**Table of minimum optical phonon frequency, shear modulus and mean nearest-neighbour distance for crystals of space group C2 that contain oxygen**

The following table gives calculated minimum optical phonon frequency, shear modulus and mean nearest-neighbour distance for 13 crystals of space group C2 that contain oxygen. The calculations used MACE-MPA-0+D3(BJ) as implemented in MACE.

```
crystal       min. optical phonon at Γ (cm⁻¹)  shear modulus (GPa)  mean nearest-neighbour distance (Å)
GeC3O8                                    114                   72                                 1.41
GeC2O6                                    160                   72                                 1.43
LaLuTa2O8                                  94                   67                                 1.98
LaYTa2O8                                  104                   67                                 1.99
LaScSi2O7                                  80                   59                                 1.74
Ge3SnO7                                    32                   46                                 1.83
HfSi4GeO12                                 47                   25                                 1.65
Si3SnO8                                    74                   24                                 1.66
Rb2Ag2SiGeO6                               21                   18                                 1.96
Si2GePbO8                                  70                   17                                 1.68
Ti2GeO6                                    92                   16                                 1.78
Ti2CO6                                     76                   15                                 1.58
P4S3O3                                     26                    9                                 1.81
```

The minimum optical phonon frequency and the shear modulus tend to rise together in this table. Take Ti2GeO6 and Ge3SnO7. The minimum optical phonon frequency of Ti2GeO6 is higher, 92 cm⁻¹ against 32 cm⁻¹, but its shear modulus, 16 GPa, is lower than that of Ge3SnO7, 46 GPa. The 3 crystals that contain lanthanum have a mean shear modulus of 64 GPa. For the others, the mean is 31 GPa. Such calculations leave open whether each of these crystals can be synthesized. Some of them have been described only theoretically.